# Crystals of three elements: elastic constant C13, formation energy and Young's modulus

Here are the elastic constant C13, formation energy and Young's modulus for 10 crystals of three elements. All values were calculated with PBE, using the unnamed plane-wave code.

```
crystal,structure,C13 (GPa),formation energy (eV/atom),Young's modulus (GPa)
ZrTaN2,P-6m2,149.2,-1.3608,412.40
Be3HgO4,I-42m,126.8,-1.8384,195.94
Al2CoCu,P4/mmm,123.0,-0.4097,183.80
Y2GaN3,P3m1,97.8,-1.0240,94.20
MgCo2O3,P3m1,88.0,-1.2739,75.07
Sc4Se3O3,R32,68.7,-2.3043,104.83
AlCuSe2,I-42d,52.6,-0.6275,75.05
Ga2In3P5,I-4m2,48.5,-0.2949,93.57
InRuSn4,I4/mcm,46.1,-0.0194,55.85
Ag3Br2Cl,P-3m1,34.7,-0.4041,21.99
```

InRuSn4 has the highest formation energy in the table, -0.0194 eV/atom, and Sc4Se3O3 the lowest, -2.3043 eV/atom. There is a general tendency for the formation energy to fall as the elastic constant C13 rises, though not in every case.

Al2CoCu and Sc4Se3O3 go against this. The elastic constant C13 of Al2CoCu is higher (123.0 GPa against 68.7 GPa), but its formation energy is higher than that of Sc4Se3O3 (-0.4097 eV/atom against -2.3043 eV/atom). If you separate the 3 crystals that contain oxygen from the others, the mean formation energy comes to -1.8055 eV/atom for them and -0.5915 eV/atom for the rest.